## Values of mean nearest-neighbour distance and density for crystals that contain mercury

Here 8 crystals that contain mercury are listed with mean nearest-neighbour distance and density. These values were calculated in VASP with r2SCAN.

```
crystal,structure,mean nearest-neighbour distance (Å),density (g/cm³)
Ba2HgH6,I4/mmm,2.25,5.91
CdHgS2,Pmc2_1,2.55,6.06
MnCu4HgGe2Te8,Amm2,2.60,6.15
MgHgSn2As4,I-4,2.62,5.64
HgPbTeSe,Pmm2,2.81,6.74
CdHgSn2Se2,Pccm,2.85,7.27
Sc2Hg3Sb4,P-43m,2.85,6.81
CaIn10Hg,P6/mmm,3.17,6.69
```

Of the crystals in the table, CaIn10Hg has the largest mean nearest-neighbour distance, at 3.17 Å. The smallest mean nearest-neighbour distance belongs to Ba2HgH6, at 2.25 Å. Crystals with a larger mean nearest-neighbour distance mostly have a higher density as well. The rule has exceptions. Compare MgHgSn2As4 with CdHgS2. The mean nearest-neighbour distance of MgHgSn2As4 is larger: 2.62 Å against 2.55 Å. The density of MgHgSn2As4 is lower: 5.64 g/cm³ against 6.06 g/cm³.